### Crystals with the rock-salt structure that contain sulfur: calculated elastic constant C44 and Poisson's ratio

The table lists elastic constant C44 and Poisson's ratio for 8 crystals with the rock-salt structure that contain sulfur, all calculated at the r2SCAN level with VASP 6.6.1.

\begin{tabular}{lrr}
\hline
crystal & C44 (GPa) & Poisson's ratio \\
\hline
MgS & 60.99 & 0.21 \\
MnS & 48.01 & 0.25 \\
SnS & 20.89 & 0.26 \\
ScS & 36.56 & 0.27 \\
LaS & 24.74 & 0.28 \\
YS & 27.26 & 0.29 \\
ThS & 12.41 & 0.35 \\
InS & 18.59 & 0.42 \\
\hline
\end{tabular}

- The elastic constant C44 ranges from 12.41 GPa for ThS to 60.99 GPa for MgS.
- Broadly, where the Poisson's ratio is higher, the elastic constant C44 is lower.
- Compare YS with SnS. The Poisson's ratio of YS is 0.29, that of SnS 0.26, and yet the elastic constant C44 of YS (27.26 GPa) is higher than that of SnS (20.89 GPa).
- Series with one element replaced by the next heavier one in its group: ScS 36.56 GPa, YS 27.26 GPa, LaS 24.74 GPa. The elastic constant C44 decreases at each step.